### Calculated volume per atom, effective electron mass and formation energy for crystals of four elements

We take 19 crystals of four elements and compare their volume per atom, effective electron mass and formation energy, calculated with r2SCAN using VASP.

| crystal | structure | volume per atom (Å³) | electron mass (mₑ) | formation energy (eV/atom) |
|---|---|---|---|---|
| CaMg2CdTe4 | Cm | 36.673 | 0.21 | −1.05 |
| Cd4HgTe4Se | P1 | 33.982 | 0.07 | −0.51 |
| MgZnCd3Te5 | Cm | 33.502 | 0.12 | −0.66 |
| K4Ag2AsP | Amm2 | 28.929 | 0.40 | −0.47 |
| Mg3Zn3Se5S | Cm | 23.839 | 0.17 | −1.15 |
| Al4SbAs2P | Pm | 23.763 | 0.24 | −0.51 |
| Zn4TeSe2S | Cm | 23.236 | 0.14 | −0.78 |
| LiYSO | P3m1 | 17.696 | 0.81 | −2.56 |
| ScTaN2O | Cmmm | 16.382 | 0.43 | −2.13 |
| SrMoSnO6 | P312 | 14.479 | 0.85 | −2.35 |
| CaZr2PbO6 | P4/mmm | 14.156 | 0.70 | −3.08 |
| HfSnPb2O6 | Pmm2 | 13.988 | 0.35 | −2.24 |
| Ca2ZrHfO6 | P4/mmm | 13.700 | 0.53 | −3.52 |
| ZrTi2Ge3O9 | P4/mmm | 12.364 | 0.29 | −2.14 |
| BaSr2Ti3O9 | Cmmm | 12.249 | 0.62 | −3.48 |
| Y2AlInO6 | R3 | 11.993 | 0.45 | −3.21 |
| NbVAg2O6 | Fm-3m | 11.461 | 0.36 | −1.90 |
| ZrHf2SiO8 | Pm | 11.361 | 0.75 | −3.49 |
| Sc2Al3InN6 | C2/m | 10.290 | 0.60 | −1.23 |

The largest volume per atom belongs to CaMg2CdTe4, at 36.673 Å³, and the smallest volume per atom to Sc2Al3InN6, at 10.290 Å³. Sort by formation energy and the volume per atom mostly climbs along, though a few crystals step out of line. Sc2Al3InN6 breaks this: its formation energy is higher than that of CaZr2PbO6, −1.23 eV/atom against −3.08 eV/atom, yet its volume per atom is smaller, 10.290 Å³ against 14.156 Å³. The mean volume per atom is 34.719 Å³ for the 3 crystals that contain cadmium and 16.243 Å³ for all the others.

Keep in mind that these calculations say nothing about whether each crystal can be made. Some are known only on paper.